For 10 films that contain antimony we give the mean nearest-neighbour distance, electron affinity and band gap. All values were computed with PBEsol using GPAW.

| crystal | crystal structure | film | mean nearest-neighbour distance (Å) | electron affinity (eV) | band gap (eV) |
|---|---|---|---|---|---|
| AlIn2Sb2P(010) | Cm | 4.4 Å | 2.4927 | 3.7 | 1.450 |
| AlInSbP(11-20) | P3m1 | 4.2 Å | 2.4326 | 3.8 | 1.704 |
| TlSbPBr(11-20) | R3m | 7.9 Å | 2.7159 | 3.2 | 1.075 |
| GaIn2BiSb2(010) | Imm2 | 4.6 Å | 2.7370 | 4.0 | 0.553 |
| In2SbP(11-20) | P3m1 | 6.6 Å | 2.5967 | 4.4 | 0.642 |
| Ga3SbAs2(010) | Imm2 | 12.3 Å | 2.4930 | 4.1 | 0.546 |
| In3Sb2P(010) | Imm2 | 20.1 Å | 2.6367 | 4.4 | 0.172 |
| GaIn2Sb3(11-20) | P3m1 | 4.5 Å | 2.6957 | 3.8 | 1.027 |
| Al2SbAs(11-20) | P3m1 | 10.4 Å | 2.4951 | 4.0 | 1.022 |
| Ga2InSb3(11-20) | P3m1 | 4.4 Å | 2.6401 | 3.9 | 1.004 |

Crystals with a larger electron affinity mostly have a smaller band gap. The tendency does not hold for AlInSbP(11-20) and TlSbPBr(11-20). Although AlInSbP(11-20) has the larger electron affinity of the two (3.8 eV, 3.2 eV), its band gap of 1.704 eV is larger than the 1.075 eV of TlSbPBr(11-20).